Using SIESTA 5.4.2 with WC, we obtained the band gap and electron affinity of 10 films that contain tellurium, listed below. The crystal structures were relaxed beforehand with r2SCAN.

```
crystal	crystal structure	film	band gap (eV)	electron affinity (eV)
Sn2Te5(010)	C2/m	10.7 Å	0.4	4.1
GeSn4Te4Se(11-20)	R3m	6.5 Å	0.6	4.1
SnPb2Te2Se(11-20)	P-3m1	8.9 Å	0.8	3.7
Ge2Sb2Te5(010)	Cm	6.0 Å	0.8	3.8
Ge2TeSe(010)	Cm	6.1 Å	0.9	4.2
Cd6TeS5(100)	C2	18.9 Å	1.2	4.4
Sc2Ge2Te4Se(010)	Cm	5.8 Å	1.3	3.7
MgZn4Te5(11-20)	R3m	6.5 Å	1.9	3.5
Zn5Te4Se(11-20)	R3m	8.5 Å	2.0	3.4
MgHgTe2(11-20)	R3m	4.6 Å	2.2	3.3
```

The electron affinity and the band gap broadly move in opposite directions: where the electron affinity is larger, the band gap is mostly smaller. The trend does not hold for Cd6TeS5(100) and Sn2Te5(010). Although Cd6TeS5(100) has the larger electron affinity (4.4 eV versus 4.1 eV), its band gap of 1.2 eV is larger than the 0.4 eV of Sn2Te5(010).